Table of elastic constant C44, minimum optical phonon frequency and elastic constant C33 for crystals of space group I4/mmm

Using MACE-MPA-0 as implemented in MACE, the elastic constant C44, minimum optical phonon frequency and elastic constant C33 were computed for 10 crystals of space group I4/mmm. The table summarizes these values.

```
crystal,C44 (GPa),min. optical phonon at Γ (cm⁻¹),C33 (GPa)
CuPd3,77.67,119,185
TaPd3,135.86,103,330
LaY3P4,45.22,98,191
Co2Cu2Ru,110.62,96,236
Nb2VCN2,53.38,93,334
Sr8Sb4H2O,21.63,32,89
Ni2PdSi6,24.84,30,211
La2As,29.30,25,92
Nb4VN5,54.44,-77,424
CdFe4P4S,15.80,-221,169
```

In this set, CuPd3 stands at the top in minimum optical phonon frequency, with 119 cm⁻¹, and CdFe4P4S at the bottom, with −221 cm⁻¹. As a rule, though not without exceptions, the crystals whose minimum optical phonon frequency is higher are also those whose elastic constant C44 is higher. The comparison of Sr8Sb4H2O with Nb4VN5 runs against this pattern. Although Sr8Sb4H2O has a higher minimum optical phonon frequency (32 cm⁻¹ versus −77 cm⁻¹), its elastic constant C44 of 21.63 GPa is lower than that of Nb4VN5 (54.44 GPa). By convention, the table gives imaginary phonon frequencies as negative values. When a structure has an imaginary frequency, it is not stable in that form. It should be kept in mind that such calculations do not establish whether each of these crystals can be synthesized. Some are known only as theoretical structures.